## The linear thermal expansion coefficient at 300 K, transverse speed of sound, elastic constant C11 and longitudinal speed of sound of crystals of space group P-3m1

Calculations with PET-OMAD-S, run in UPET, supply the linear thermal expansion coefficient at 300 K, transverse speed of sound, elastic constant C11 and longitudinal speed of sound of the 15 crystals of space group P-3m1 in the table.

| crystal | linear thermal expansion at 300 K (×10⁻⁶/K) | transverse speed of sound (km/s) | C11 (GPa) | longitudinal speed of sound (km/s) |
|---|---|---|---|---|
| Sc2AlN3 | 7.44 | 5.86 | 435.57 | 9.853 |
| Zr2TaC2N | 5.56 | 4.06 | 443.86 | 6.979 |
| ScIn2N3 | 10.70 | 3.72 | 334.28 | 6.552 |
| SrZn2N2 | 10.10 | 3.64 | 222.19 | 6.083 |
| HfTaC2 | 5.76 | 3.37 | 446.55 | 5.865 |
| SrZn2P2 | 11.66 | 3.09 | 140.75 | 5.225 |
| Al3Pt2 | 10.26 | 2.79 | 245.82 | 5.075 |
| SrMg2As2 | 15.43 | 3.02 | 95.52 | 4.947 |
| InAuPd2 | 15.33 | 1.65 | 158.36 | 3.811 |
| Cd3TeSe2 | 21.78 | 1.84 | 92.21 | 3.617 |
| Sn3Te2S | 24.89 | 1.92 | 79.82 | 3.560 |
| InAg2Au | 21.54 | 1.59 | 137.51 | 3.453 |
| MgPb2Se3 | 15.41 | 1.93 | 77.91 | 3.447 |
| Mg3Bi2 | 16.10 | 1.66 | 63.46 | 3.196 |
| CdPb2Te3 | 19.22 | 1.45 | 63.74 | 2.854 |

The linear thermal expansion coefficient at 300 K ranges from 5.56 ×10⁻⁶/K for Zr2TaC2N to 24.89 ×10⁻⁶/K for Sn3Te2S. Crystals with a larger linear thermal expansion coefficient at 300 K tend to have a lower elastic constant C11. InAg2Au and MgPb2Se3 run against this trend: InAg2Au has the larger linear thermal expansion coefficient at 300 K (21.54 ×10⁻⁶/K against 15.41 ×10⁻⁶/K), yet its elastic constant C11 is higher, 137.51 GPa against 77.91 GPa. Another pair runs against the tendency. Although Cd3TeSe2 shows the larger linear thermal expansion coefficient at 300 K (21.78 ×10⁻⁶/K, compared with 16.10 ×10⁻⁶/K for Mg3Bi2), its elastic constant C11 of 92.21 GPa is higher than that of Mg3Bi2 (63.46 GPa). The 3 crystals that contain tellurium have a mean linear thermal expansion coefficient at 300 K of 21.96 ×10⁻⁶/K, the others one of 12.11 ×10⁻⁶/K.